The table below lists the band gap and mean nearest-neighbour distance of 12 crystals of space group C2/m that contain sulfur, all calculated with PBE in GPAW.

| crystal | band gap (eV) | mean nearest-neighbour distance (Å) |
|---|---|---|
| Ge6SeS5 | 0.0 | 2.710 |
| ZrCS | 0.0 | 1.919 |
| Ge4Sn3S7 | 0.0 | 2.712 |
| Sn6SeS5 | 0.0 | 2.913 |
| Ti2WSnS8 | 0.0 | 2.438 |
| Ge6Te3Se2S | 0.3 | 2.833 |
| HfTi3S2O6 | 0.3 | 2.044 |
| Pb5TeS4 | 0.5 | 2.985 |
| HfZnTl2S4 | 1.0 | 2.639 |
| Al2S3 | 1.7 | 2.295 |
| CdBiS2Br | 1.7 | 2.659 |
| Na2LaLuS4 | 2.4 | 2.785 |

Of the crystals listed, Pb5TeS4 has the largest mean nearest-neighbour distance (2.985 Å), while the smallest mean nearest-neighbour distance belongs to ZrCS (1.919 Å). No clear relation between the band gap and the mean nearest-neighbour distance is apparent in this table.